### Work function and net spin moment per atom for a set of films with (110) faces that contain cobalt

Here we list work function and net spin moment per atom for 14 films with (110) faces that contain cobalt. The calculations used PBEsol and were run in VASP.

```
crystal         crystal structure                     film  work function (eV)  net moment per atom (μB)
CoPd(110)                    Pmmm                    6.4 Å                5.16                     1.096
Al5Co4Pt(110)              P4/mmm                    7.9 Å                4.95                     0.126
CoCu3(110)                   Pmmm                    4.1 Å                4.94                     0.433
CoNi2Cu2(110)              I4/mmm                    3.5 Å                4.93                     0.614
Fe3Co(110)                 P4/mmm                    4.0 Å                4.86                     2.396
V2MnCo(110)                P4/mmm                    6.1 Å                4.78                     0.059
FeCo4(110)                 I4/mmm                    3.5 Å                4.72                     2.007
InCo(110)               CsCl type                   17.4 Å                4.65                     0.047
HfGaCo2(110)                    –   9 Å, Ga at the surface                4.64                     0.268
Mn2CoAu(110)               P4/mmm                    4.2 Å                4.63                     2.303
Ga6Co4Cu5(110)                  –  10 Å, Co at the surface                4.61                     0.420
AlFe2Co(110)                    –   8 Å, Al at the surface                4.53                     1.523
TiCo(110)               CsCl type                   12.5 Å                4.18                     0.164
Fe4Co(110)                   I4/m                    4.4 Å                4.16                     2.602
```

In this table, the net spin moment per atom says little about the work function. Among these crystals, the work function of CoPd(110) is largest, at 5.16 eV. The work function of Fe4Co(110) is smallest, at 4.16 eV.